Calculated transverse speed of sound and shear modulus of crystals that contain silicon

For 12 crystals that contain silicon, the table gives the transverse speed of sound and shear modulus as we calculate them with PET-OMat-S, using UPET.

```
crystal             transverse speed of sound (km/s)  shear modulus (GPa)
Si2GeSn5 (I-42m)                                 2.4                   28
ZnSiSbP (Pmm2)                                   2.7                   32
Pt8Si3Ge (Pm)                                    1.6                   39
Si3Sn (R3m)                                      3.4                   41
HfTaSi2 (R-3m)                                   2.1                   43
Ni3Pd2PtSiGe2 (Pm)                               2.1                   46
TiNi6Ir2Si3 (Pm)                                 2.6                   67
Co2Pt2SiGe3 (Pm)                                 2.5                   69
ZrHf2Si3N8 (P1)                                  3.4                   76
Ti2Ni2SiGe (R3m)                                 3.8                   86
Mo2SiGe3 (Pm)                                    3.5                   96
Ru3MoSi4 (P-6m2)                                 3.6                   98
```

As a tendency, the table pairs a higher shear modulus with a higher transverse speed of sound. Ni3Pd2PtSiGe2 and ZnSiSbP go against this tendency: Ni3Pd2PtSiGe2 has the higher shear modulus (46 GPa against 32 GPa), yet its transverse speed of sound is lower, 2.1 km/s against 2.7 km/s. Ti2Ni2SiGe has the highest transverse speed of sound in the table, 3.8 km/s, and Pt8Si3Ge has the lowest transverse speed of sound, 1.6 km/s. The 3 crystals that contain platinum have a mean transverse speed of sound of 2.1 km/s, the others one of 3.1 km/s. Whether all of these crystals can be made lies outside what such calculations show, and some are known only on paper.